### Table of net spin moments per atom for crystals that contain boron

We calculate the net spin moments per atom of 10 crystals that contain boron. We use PBEsol and run the calculations in the unnamed plane-wave code. The table below shows the results. The mean atomic mass is not a calculated result. It follows from the formula alone. Keep in mind that calculations of this kind cannot tell us whether every crystal here can be made. Some are only known on paper.

| crystal | net moment per atom (μB) | mean atomic mass (u) |
|---|---|---|
| FeCoB (Ima2) | 0.97 | 41.86 |
| MnFe2NiB2 (Fmm2) | 0.91 | 41.16 |
| Fe2CoNiB2 (Fmm2) | 0.73 | 41.82 |
| Ba2RuBO6 (Fm-3m) | 0.22 | 48.25 |
| VPbB2O6 (R-3) | 0.10 | 37.58 |
| TiVMn2B2 (Fmm2) | 0.10 | 38.38 |
| Ti3VMn4B4 (Amm2) | 0.04 | 38.13 |
| CeB3C3 (R3m) | 0.02 | 29.80 |
| MnB2 (P6/mmm) | 0.00 | 25.52 |
| VMnB4 (Pmmm) | 0.00 | 24.85 |

Group the crystals. Those that contain iron (3 of them) average 0.87 μB in net spin moment per atom. The remaining ones average 0.07 μB. As a rule, a higher mean atomic mass comes with a larger net spin moment per atom. The rule is a tendency, not a law. MnFe2NiB2 has a mean atomic mass of 41.16 u and a net spin moment per atom of 0.91 μB. Ba2RuBO6 has a higher mean atomic mass, 48.25 u. Its net spin moment per atom, 0.22 μB, is nonetheless smaller. This pair goes against the trend.